### Table of band gap, electron affinity and ionisation energy for sheets that contain germanium

This log entry collects the band gap, electron affinity and ionisation energy of 11 sheets that contain germanium, calculated at the LDA level in VASP 6.6.1. For the structures, a prior rev-vdW-DF2 relaxation was used.

<table>
<tr><th>crystal</th><th>form</th><th>band gap (eV)</th><th>electron affinity (eV)</th><th>ionisation energy (eV)</th></tr>
<tr><td>TlGeF3</td><td>2 layers</td><td>3.3</td><td>2.84</td><td>6.12</td></tr>
<tr><td>GePbS3</td><td>single layer</td><td>2.1</td><td>3.98</td><td>6.10</td></tr>
<tr><td>Sc2Ge2Se5</td><td>2 layers</td><td>0.8</td><td>5.20</td><td>5.99</td></tr>
<tr><td>Ge2NCl</td><td>2 layers</td><td>0.9</td><td>4.88</td><td>5.74</td></tr>
<tr><td>Ge2PBr</td><td>single layer</td><td>1.1</td><td>4.58</td><td>5.73</td></tr>
<tr><td>Ge2Bi3SbTe8</td><td>single layer</td><td>0.9</td><td>4.43</td><td>5.31</td></tr>
<tr><td>GeS</td><td>4 layers</td><td>1.2</td><td>3.89</td><td>5.11</td></tr>
<tr><td>GeSnSe2</td><td>4 layers</td><td>0.6</td><td>4.34</td><td>4.93</td></tr>
<tr><td>GeBiSbTe4</td><td>2 layers</td><td>0.5</td><td>4.46</td><td>4.91</td></tr>
<tr><td>GeSe</td><td>4 layers</td><td>0.8</td><td>3.99</td><td>4.77</td></tr>
<tr><td>Ge4Te2SeS</td><td>single layer</td><td>0.7</td><td>3.95</td><td>4.70</td></tr>
</table>

At the top of the range sits TlGeF3, with a band gap of 3.3 eV. GeBiSbTe4 is at the bottom with 0.5 eV. Sorting by ionisation energy roughly sorts by band gap as well, with a higher ionisation energy usually meaning a larger band gap. Compared with GeS, Sc2Ge2Se5 has a higher ionisation energy, 5.99 eV against 5.11 eV, and nevertheless a smaller band gap, 0.8 eV against 1.2 eV. One more exception: GeSnSe2 has a higher ionisation energy than GeSe (4.93 eV against 4.77 eV), and yet its band gap of 0.6 eV is smaller than GeSe's 0.8 eV. Although TlGeF3 and GePbS3 hardly differ in ionisation energy (6.12 eV versus 6.10 eV), their band gap values, 3.3 eV and 2.1 eV, are clearly different.